**Computed formation energy and transverse speed of sound of selected crystals that contain yttrium**

Table contents: formation energy and transverse speed of sound of 10 crystals that contain yttrium, from MACE-MPA-0 calculations performed with MACE.

```
crystal    structure  formation energy (eV/atom)  transverse speed of sound (km/s)
YAl6InO12         P1                       −2.97                             4.080
YSc2In2N5       C2/m                       −1.00                             4.019
YScInN3         P3m1                       −1.10                             3.941
YScAlInO6         R3                       −2.98                             3.770
LaYTi2O6      P4/mmm                       −3.24                             3.671
K2Y2S3O           Pm                       −2.09                             2.872
YScAsTe           Cm                       −1.41                             2.750
YZn        CsCl type                       −0.37                             2.360
Y4BiAsO4        C2/m                       −2.75                             2.170
Y4TeSeO4        Cmmm                       −3.09                             2.044
```

The highest transverse speed of sound is found for YAl6InO12, the lowest transverse speed of sound for Y4TeSeO4. No clear relation between transverse speed of sound and formation energy is apparent in this set. YAl6InO12 and YSc2In2N5 have nearly equal transverse speed of sound (4.080 km/s and 4.019 km/s) but clearly different formation energy (−2.97 eV/atom and −1.00 eV/atom).